We calculated the volume per atom, maximum zone-centre phonon frequency without LO shift and density for 9 crystals of space group R-3m with SevenNet-l3i5 in SevenNet. The results are given in the table.

```json
[
  {"crystal": "Hf2Ta2NbC5", "volume per atom (Å³)": 11.788, "max. phonon at Γ, no LO shift (cm⁻¹)": 668.1, "density (g/cm³)": 12.3},
  {"crystal": "TiSnO2", "volume per atom (Å³)": 17.013, "max. phonon at Γ, no LO shift (cm⁻¹)": 544.1, "density (g/cm³)": 4.8},
  {"crystal": "Cu3Ru2", "volume per atom (Å³)": 13.021, "max. phonon at Γ, no LO shift (cm⁻¹)": 248.7, "density (g/cm³)": 10.0},
  {"crystal": "NiW", "volume per atom (Å³)": 13.849, "max. phonon at Γ, no LO shift (cm⁻¹)": 251.7, "density (g/cm³)": 14.5},
  {"crystal": "ZnPbS2", "volume per atom (Å³)": 21.395, "max. phonon at Γ, no LO shift (cm⁻¹)": 250.8, "density (g/cm³)": 6.5},
  {"crystal": "CrAgO2", "volume per atom (Å³)": 12.652, "max. phonon at Γ, no LO shift (cm⁻¹)": 571.4, "density (g/cm³)": 6.3},
  {"crystal": "Mg4Cu3O7", "volume per atom (Å³)": 9.577, "max. phonon at Γ, no LO shift (cm⁻¹)": 600.5, "density (g/cm³)": 5.0},
  {"crystal": "NiAg", "volume per atom (Å³)": 14.685, "max. phonon at Γ, no LO shift (cm⁻¹)": 227.9, "density (g/cm³)": 9.4},
  {"crystal": "ZrSi3N4", "volume per atom (Å³)": 9.086, "max. phonon at Γ, no LO shift (cm⁻¹)": 700.1, "density (g/cm³)": 5.3}
]
```

At one end of the range stood ZrSi3N4, with a maximum zone-centre phonon frequency without LO shift of 700.1 cm⁻¹, the highest maximum zone-centre phonon frequency without LO shift in the table. At the other end stood NiAg, with 227.9 cm⁻¹. When the crystals were compared by maximum zone-centre phonon frequency without LO shift and by volume per atom, a higher maximum zone-centre phonon frequency without LO shift was mostly matched by a smaller volume per atom. This did not hold for TiSnO2 and Cu3Ru2. Although the maximum zone-centre phonon frequency without LO shift was higher for TiSnO2 (544.1 cm⁻¹) than for Cu3Ru2 (248.7 cm⁻¹), the volume per atom of TiSnO2 (17.013 Å³) was larger than that of Cu3Ru2 (13.021 Å³). For Cu3Ru2 and ZnPbS2, the maximum zone-centre phonon frequency without LO shift hardly differed (248.7 cm⁻¹ against 250.8 cm⁻¹), yet the volume per atom was 13.021 Å³ for the first and 21.395 Å³ for the second. For the 3 entries that contain oxygen, the mean maximum zone-centre phonon frequency without LO shift came to 572.0 cm⁻¹, whereas the other entries gave 391.2 cm⁻¹.